## Table of gap between filled and empty levels, maximum shift of a host atom and outward shift of the neighbours for oxygen vacancies

This table covers 13 oxygen vacancies. For each crystal it gives the gap between filled and empty levels, maximum shift of a host atom and outward shift of the neighbours. The values come from calculations with PBEsol, run in VASP.

<table>
<tr><th>crystal</th><th>crystal structure</th><th>defect</th><th>gap between filled and empty levels (eV)</th><th>max. shift of a host atom (Å)</th><th>mean outward shift of neighbours (Å)</th></tr>
<tr><td>Ti4PbP6O24</td><td>R-3</td><td>O vacancy (site 2 of 4), cell of 34 atoms</td><td>2.043</td><td>0.27</td><td>-0.269</td></tr>
<tr><td>MgZnO2</td><td>P4/mmm</td><td>O vacancy (next to 2 Mg and 4 Zn), cell of 31 atoms</td><td>1.830</td><td>0.14</td><td>-0.065</td></tr>
<tr><td>YTaSi2O8</td><td>I-4</td><td>O vacancy (site 1 of 2), cell of 23 atoms</td><td>1.341</td><td>0.15</td><td>-0.145</td></tr>
<tr><td>NaSbO2</td><td>C2/c</td><td>O vacancy, cell of 31 atoms</td><td>0.691</td><td>0.26</td><td>-0.059</td></tr>
<tr><td>YScSi2O7</td><td>C2</td><td>O vacancy (site 2 of 4), cell of 32 atoms</td><td>2.878</td><td>0.21</td><td>-0.207</td></tr>
<tr><td>Ba2ZrTiO6</td><td>P4mm</td><td>O vacancy (next to 2 Zr), cell of 29 atoms</td><td>0.000</td><td>0.07</td><td>0.034</td></tr>
<tr><td>AlGaIn2O6</td><td>Cm</td><td>O vacancy (next to 2 Al and 1 In), cell of 29 atoms</td><td>1.304</td><td>0.52</td><td>-0.008</td></tr>
<tr><td>HfTiSi2O8</td><td>P3</td><td>O vacancy (site 4 of 4), cell of 35 atoms</td><td>2.595</td><td>0.40</td><td>-0.286</td></tr>
<tr><td>BaZr2PbO6</td><td>Amm2</td><td>O vacancy (site 3 of 4), cell of 29 atoms</td><td>1.482</td><td>0.45</td><td>0.125</td></tr>
<tr><td>GeO2</td><td>I-42d</td><td>O vacancy, cell of 23 atoms</td><td>3.651</td><td>0.44</td><td>-0.266</td></tr>
<tr><td>Sr2HfSnO6</td><td>I4/m</td><td>O vacancy (4-fold site), cell of 29 atoms</td><td>2.565</td><td>0.32</td><td>-0.093</td></tr>
<tr><td>ZrHf2SnO8</td><td>Pmmm</td><td>O vacancy (next to 2 Hf and 1 Zr), cell of 23 atoms</td><td>0.000</td><td>0.09</td><td>-0.002</td></tr>
<tr><td>ScTaO4</td><td>Cmmm</td><td>O vacancy (next to 1 Sc and 2 Ta), −1.6% biaxial strain in the (001) plane, cell of 23 atoms</td><td>0.146</td><td>0.22</td><td>0.018</td></tr>
</table>

As a rule, a larger outward shift of the neighbours goes with a smaller gap between filled and empty levels in this table. The O vacancy in BaZr2PbO6 and the O vacancy in NaSbO2 form an exception. The O vacancy in BaZr2PbO6 has the larger outward shift of the neighbours of the two, with 0.125 Å against -0.059 Å. Its gap between filled and empty levels, however, is larger, with 1.482 eV against 0.691 eV.

Another counterexample involves the O vacancy in MgZnO2 and the O vacancy in YTaSi2O8. Of the two, the O vacancy in MgZnO2 has the larger outward shift of the neighbours: -0.065 Å, while the O vacancy in YTaSi2O8 has -0.145 Å. Still, the O vacancy in MgZnO2 has a gap between filled and empty levels of 1.830 eV, which is larger than the 1.341 eV of the O vacancy in YTaSi2O8. In outward shift of the neighbours, the O vacancy in Ti4PbP6O24 and the O vacancy in GeO2 hardly differ (-0.269 Å and -0.266 Å). In gap between filled and empty levels they differ clearly (2.043 eV and 3.651 eV). The mean gap between filled and empty levels is 0.494 eV for the 3 crystals that contain zirconium. It is 1.904 eV for all other crystals.